### Calculated density of states near the Fermi level and maximum atomic spin moment for a set of point defects in crystals that contain vanadium

Tabulated are calculated density of states near the Fermi level and maximum atomic spin moment (r2SCAN, the unnamed code) for 8 point defects in crystals that contain vanadium. Before these calculations, each structure was relaxed with PBE+D3(BJ).

| crystal | crystal structure | defect | DOS within 0.4 eV of the Fermi level (states/eV per atom) | max. spin moment of an atom (μB) |
|---|---|---|---|---|
| VSe2 | CdI2 type | As-doped, +1.5% biaxial strain in the (0001) plane, cell of 24 atoms | 0.51 | 1.243 |
| V2TeSeS2 | P3m1 | 25% In | 0.43 | 0.933 |
| VSnS4 | P2/m | Sb-doped, cell of 24 atoms | 0.41 | 1.175 |
| ZrVS4 | P-6m2 | As-doped, +1% biaxial strain in the (0001) plane, cell of 24 atoms | 0.41 | 1.101 |
| VGaTe4 | P2/m | Te vacancy (next to 2 Ga and 1 V), cell of 23 atoms | 0.41 | 1.703 |
| V2W2Te3S5 | Cm | S vacancy (site 2 of 5), cell of 23 atoms | 0.39 | 0.758 |
| VWS4 | P-6m2 | Sb-doped, cell of 24 atoms | 0.31 | 0.891 |
| VMoTe2S2 | P3m1 | V vacancy, cell of 23 atoms | 0.27 | 0.625 |

- The density of states near the Fermi level is highest for As-doped VSe2, at 0.51 states/eV per atom, and lowest for the V vacancy in VMoTe2S2, at 0.27 states/eV per atom.
- Crystals with a higher density of states near the Fermi level mostly have a larger maximum atomic spin moment as well.
- V2TeSeS2 with 25% In and Sb-doped VSnS4 run against this trend. The density of states near the Fermi level of V2TeSeS2 with 25% In is higher (0.43 states/eV per atom against 0.41 states/eV per atom), but its maximum atomic spin moment is smaller (0.933 μB against 1.175 μB).